**Aluminium vacancies compared by maximum atomic spin moment and density of states near the Fermi level**

For 7 aluminium vacancies we calculated maximum atomic spin moment and density of states near the Fermi level with PBE, using VASP, and collected the results in the table.

\begin{tabular}{lrrrr}
\hline
crystal & crystal structure & defect & max. spin moment of an atom (μB) & DOS within 0.4 eV of the Fermi level (states/eV per atom) \\
\hline
AlFe3 & Fm-3m & Al vacancy, cell of 31 atoms & 2.401 & 0.86 \\
AlFe & CsCl type & Al vacancy, cell of 31 atoms & 1.762 & 0.91 \\
Al2CoRh & P4/mmm & Al vacancy, cell of 31 atoms & 0.001 & 0.34 \\
Ti4Al11Ni & P4mm & Al vacancy (site 7 of 7), cell of 31 atoms & 0.158 & 0.60 \\
Al3CoPtRh & P4mm & Al vacancy (next to 4 Pt and 4 Rh), cell of 23 atoms & 0.496 & 0.38 \\
AlFe2B2 & Cmmm & Al vacancy, cell of 24 atoms & 1.284 & 0.47 \\
Al6CoIr5 & Cmmm & Al vacancy (next to 6 Al, 1 Co and 7 Ir), cell of 35 atoms & 0.001 & 0.21 \\
\hline
\end{tabular}

- The 3 crystals that contain iron have a mean maximum atomic spin moment of 1.816 μB. The others average 0.164 μB.
- The maximum atomic spin moment and the density of states near the Fermi level tend to rise together: a larger maximum atomic spin moment usually comes with a higher density of states near the Fermi level.
- The Al vacancy in AlFe3 and the Al vacancy in AlFe go against this. The maximum atomic spin moment is 2.401 μB for the Al vacancy in AlFe3 and 1.762 μB for the Al vacancy in AlFe, while the density of states near the Fermi level is 0.86 states/eV per atom for the Al vacancy in AlFe3 and 0.91 states/eV per atom for the Al vacancy in AlFe, so the Al vacancy in AlFe3 has the lower density of states near the Fermi level despite its larger maximum atomic spin moment.